Here we give the distance to the site's neighbours, maximum gap near the Fermi level and change in volume per atom for 9 point defects in crystals that contain aluminium. These are calculated values, obtained with rev-vdW-DF2 in CP2K.

| crystal | crystal structure | defect | mean distance to neighbours (Å) | max. gap near the Fermi level (eV) | change in volume (%) |
|---|---|---|---|---|---|
| LiZrAlPd | F-43m | Mg-doped, cell of 32 atoms | 2.818 | 0.434 | 1.391 |
| Al4BSbAs4 | Cm | Pb-doped, cell of 30 atoms | 2.806 | 0.232 | 2.403 |
| AlSb | Cmc2_1 | 6.25% Te, +0.5% biaxial strain in the (11-20) plane | 2.784 | 0.850 | 0.814 |
| AlAs | zinc blende | Br-doped, cell of 54 atoms | 2.767 | 1.425 | 0.843 |
| Al3In2As5 | Imm2 | S-doped, cell of 30 atoms | 2.578 | 0.469 | 0.300 |
| Al2AsP | P-4m2 | Se-doped, cell of 32 atoms | 2.561 | 1.247 | -0.297 |
| YSc2AlN4 | C2/m | 12.5% Zr, +1% biaxial strain in the (100) plane | 2.265 | 0.400 | 0.170 |
| AlB3P4 | P-4m2 | 6.25% Se | 2.174 | 0.232 | 1.267 |
| AlHO2 | Cmc2_1 | 12.5% Si, +0.8% biaxial strain in the (010) plane | 1.838 | 4.773 | 3.853 |

Across the table, the distance to the site's neighbours does not follow the maximum gap near the Fermi level in any obvious way.